Crystals that contain nitrogen, calculated elastic constant C33, effective electron mass and shear modulus

For 9 crystals that contain nitrogen, the elastic constant C33, effective electron mass and shear modulus were calculated with r2SCAN in the unnamed plane-wave code. The values are given below.

```
crystal     structure  C33 (GPa)  electron mass (mₑ)  shear modulus (GPa)
Si3N4          P6_3/m        570               0.496               131.37
Y2ScInN4         R-3m        353               0.427               111.01
Y3Sc2InN6        P3m1        366               0.356               119.90
Hf3Sn3N8          P-6        266               0.323                24.37
Si2PbN4         I-42d        195               0.301                88.44
ScGa5N6            R3        296               0.221                89.63
ScAl2In3N6       P31m        280               0.214                69.26
AlGaInN3       P6_3mc        364               0.172                89.18
AlGa2In3N6       P3m1        327               0.106                74.68
```

Where the shear modulus is higher, the elastic constant C33 is mostly higher too. Against the tendency, the elastic constant C33 of Si2PbN4 is lower than that of ScAl2In3N6 (195 GPa against 280 GPa), although Si2PbN4 has the higher shear modulus (88.44 GPa against 69.26 GPa). Of all entries, the shear modulus is highest for Si3N4, at 131.37 GPa, and lowest for Hf3Sn3N8, at 24.37 GPa.